**Worked example: formation energy, band gap and volume per atom of crystals of four elements**

In this exercise we work with 10 crystals of four elements, whose formation energy, band gap and volume per atom were computed at the PBEsol level in VASP. The mean atomic mass is not a calculated result: it follows directly from the formula.

| crystal | formation energy (eV/atom) | band gap (eV) | mean atomic mass (u) | volume per atom (Å³) |
|---|---|---|---|---|
| CuGeSbSe (R3m) | -0.073 | 0.00 | 84.23 | 24.0 |
| TiTa2Al8W (Imm2) | -0.211 | 0.00 | 67.46 | 15.5 |
| Zn2GaInNi4 (Pmmm) | -0.255 | 0.00 | 68.76 | 12.5 |
| KAuH2S2 (Pm) | -0.362 | 1.23 | 50.37 | 19.1 |
| ZrHfW2C4 (C2/m) | -0.513 | 0.00 | 85.68 | 11.2 |
| ScGa4BN6 (P3m1) | -0.675 | 2.22 | 34.89 | 11.0 |
| ZrIr2MoSi2 (Pmc2_1) | -0.892 | 0.00 | 104.63 | 14.8 |
| Cs2Sn2Br3Cl3 (P4mm) | -1.405 | 0.71 | 84.93 | 36.3 |
| MgZnSn4O10 (Amm2) | -1.815 | 1.33 | 45.28 | 13.1 |
| KScSn2O6 (P4/mmm) | -1.936 | 1.47 | 41.75 | 12.8 |

As a rule, though not without exceptions, a larger band gap goes with a lower mean atomic mass in this table. Compare Cs2Sn2Br3Cl3 with TiTa2Al8W. With 0.71 eV against 0.00 eV, Cs2Sn2Br3Cl3 has the larger band gap, and still its mean atomic mass is higher: 84.93 u against 67.46 u.